**Table of lattice thermal conductivity at 300 K and minimum optical phonon frequency for crystals that contain lithium**

The lattice thermal conductivity at 300 K and minimum optical phonon frequency in this table belong to 8 crystals that contain lithium and result from calculations with PBEsol in VASP.

```
crystal,lattice thermal conductivity at 300 K (W/(m K)),min. optical phonon at Γ (cm⁻¹)
Li3Bi (Fm-3m),2.5,167.90
Li2HfN2 (P-3m1),14.7,207.06
LiIO3 (P6_3),2.5,111.64
NaLi2As (Heusler),4.6,154.50
BaLiP (P-6m2),4.4,107.26
LiSiBO4 (I-4),25.1,259.69
Li8SnO6 (R-3),5.0,194.05
LiGeBS4 (I-4),8.1,113.61
```

The minimum optical phonon frequency is highest for LiSiBO4, at 259.69 cm⁻¹, and lowest for BaLiP, at 107.26 cm⁻¹. In general, a higher lattice thermal conductivity at 300 K goes with a higher minimum optical phonon frequency in this table. LiGeBS4 does not fit this tendency: its lattice thermal conductivity at 300 K is higher than that of Li3Bi (8.1 W/(m K) against 2.5 W/(m K)), yet its minimum optical phonon frequency is lower, 113.61 cm⁻¹ against 167.90 cm⁻¹.